### Crystals that contain sulfur: longitudinal speed of sound, bulk modulus, mean nearest-neighbour distance and elastic constant C33

The following table gives calculated values of longitudinal speed of sound, bulk modulus, mean nearest-neighbour distance and elastic constant C33 for 13 crystals that contain sulfur. All calculations used PET-MAD-S 1.6 and were run in UPET.

\begin{tabular}{lrrrrr}
\hline
crystal & structure & longitudinal speed of sound (km/s) & bulk modulus (GPa) & mean nearest-neighbour distance (Å) & C33 (GPa) \\
\hline
ScAl2GaS6 & R3 & 6.71 & 93.84 & 2.396 & 153 \\
GaCd2CuS4 & I-42m & 4.59 & 67.81 & 2.365 & 91 \\
ZrTiCS & R3m & 7.54 & 160.54 & 2.316 & 313 \\
BeCd3SeS3 & P3m1 & 4.07 & 59.87 & 2.414 & 128 \\
ZnSnSeS & P4/mmm & 4.27 & 63.74 & 2.762 & 105 \\
V2SiAs2S2 & P-6m2 & 5.64 & 95.37 & 2.390 & 166 \\
NaNbSeS & P-6m2 & 5.18 & 71.39 & 2.628 & 123 \\
BeAg2GeS4 & I-42m & 4.76 & 65.76 & 2.255 & 117 \\
Li3SI & R3 & 3.93 & 24.96 & 2.516 & 45 \\
GeSnS2 & P4/mmm & 4.51 & 55.87 & 2.819 & 138 \\
TiTl2As2S6 & P-3 & 3.27 & 31.29 & 2.443 & 32 \\
NaLuSeS & I4\_1md & 4.30 & 53.80 & 2.717 & 86 \\
Cd2HgSeS2 & I-4m2 & 3.50 & 53.64 & 2.574 & 62 \\
\hline
\end{tabular}

The highest longitudinal speed of sound in the table belongs to ZrTiCS, with 7.54 km/s. The lowest belongs to TiTl2As2S6, with 3.27 km/s. In general, the higher the bulk modulus, the higher the longitudinal speed of sound, although the trend is not strict. The trend does not hold for every pair. BeCd3SeS3 has the higher bulk modulus (59.87 GPa against 53.80 GPa), yet its longitudinal speed of sound is lower than that of NaLuSeS (4.07 km/s against 4.30 km/s). Likewise, ZnSnSeS has a higher bulk modulus than GeSnS2, 63.74 GPa against 55.87 GPa, while the longitudinal speed of sound of ZnSnSeS is lower than that of GeSnS2, 4.27 km/s against 4.51 km/s.